Calculated net spin moment per atom and band gap on the k-point mesh of crystals of three elements

Calculations with PBE+U, carried out in VASP, provide the net spin moment per atom and band gap on the k-point mesh of the 12 crystals of three elements listed in the table below. Zero stands for any gap under 0.1 eV. Whereas the other quantities were calculated, the mean atomic mass is fixed by the chemical formula.

| crystal | structure | net moment per atom (μB) | mean atomic mass (u) | gap on the k-point mesh (eV) |
|---|---|---|---|---|
| LiMn2F5 | Cmcm | 0.000 | 26.5 | 3.7 |
| K3NiF5 | P4/mbm | 0.222 | 30.1 | 3.2 |
| Ni3AgF7 | Imma | 0.000 | 37.9 | 2.5 |
| NbFeO3 | Cmcm | 0.673 | 39.3 | 0.0 |
| Co6SnO8 | I4/mmm | 0.000 | 40.0 | 0.8 |
| Ba6Cr5O15 | R32 | 0.462 | 50.9 | 0.5 |
| GdGa3Co2 | Cmcm | 1.195 | 80.7 | 0.0 |
| EuAl8Ir4 | I4/mmm | 0.541 | 87.4 | 0.0 |
| Gd2MgPd2 | P4/mbm | 2.978 | 110.3 | 0.0 |
| Eu2Zn3Hg6 | R-3c | 1.316 | 154.9 | 0.0 |
| Gd3Ag4Pb4 | C2/m | 0.000 | 157.5 | 0.0 |
| Gd5SnPb3 | P6_3/mcm | 4.175 | 169.6 | 0.0 |

On the whole, the net spin moment per atom is smaller where the band gap on the k-point mesh is larger. The tendency does not hold for Ba6Cr5O15 and Gd3Ag4Pb4. The band gap on the k-point mesh is 0.5 eV for Ba6Cr5O15 and 0.0 eV for Gd3Ag4Pb4, but the net spin moment per atom of Ba6Cr5O15, 0.462 μB, is larger than the 0.000 μB of Gd3Ag4Pb4. The 4 crystals that contain gadolinium have a mean net spin moment per atom of 2.087 μB, against 0.402 μB for the remaining crystals.